For 15 crystals that contain silver, I calculated the density, mean nearest-neighbour distance and density of states near the Fermi level with PBEsol as implemented in GPAW. The results are collected in the following table.

| crystal | density (g/cm³) | mean nearest-neighbour distance (Å) | DOS within 0.2 eV of the Fermi level (states/eV per atom) |
|---|---|---|---|
| CoAg (P4/nmm) | 10.14 | 2.5308 | 0.76 |
| Ni3Ag3Sn2 (Pm) | 10.02 | 2.5955 | 0.51 |
| Ca4Li2CdAg (R-3m) | 3.05 | 3.2278 | 0.92 |
| ScAg2 (I4/mmm) | 8.03 | 2.8771 | 0.39 |
| AgRu (R-3m) | 11.70 | 2.7114 | 1.30 |
| CdAg3 (Pnnm) | 10.47 | 2.8886 | 0.27 |
| Mn2AgPdAs2 (P-4m2) | 8.18 | 2.5599 | 0.62 |
| CuAg (P3m1) | 9.98 | 2.5972 | 0.29 |
| CoAgSn2 (P-3m1) | 8.80 | 2.6030 | 0.64 |
| Ag8S (Immm) | 8.98 | 2.5124 | 0.19 |
| AgS (C2/c) | 6.11 | 2.4146 | 0.36 |
| Li2AgSn2 (I4_1/amd) | 5.81 | 2.7355 | 0.25 |
| Ag6AuPd (P4/mmm) | 12.03 | 2.8347 | 0.23 |
| NiAg2Sn (Heusler) | 10.02 | 2.7659 | 0.50 |
| NbAl4Ag2Mo (Pmm2) | 6.68 | 2.7435 | 0.61 |

Of the crystals in the table, Ca4Li2CdAg has the largest mean nearest-neighbour distance (3.2278 Å) and AgS the smallest (2.4146 Å). For these crystals, knowing the mean nearest-neighbour distance says little about the density of states near the Fermi level. Although their mean nearest-neighbour distances are almost equal, at 2.5308 Å for CoAg and 2.5124 Å for Ag8S, the density of states near the Fermi level differs clearly: 0.76 states/eV per atom against 0.19 states/eV per atom.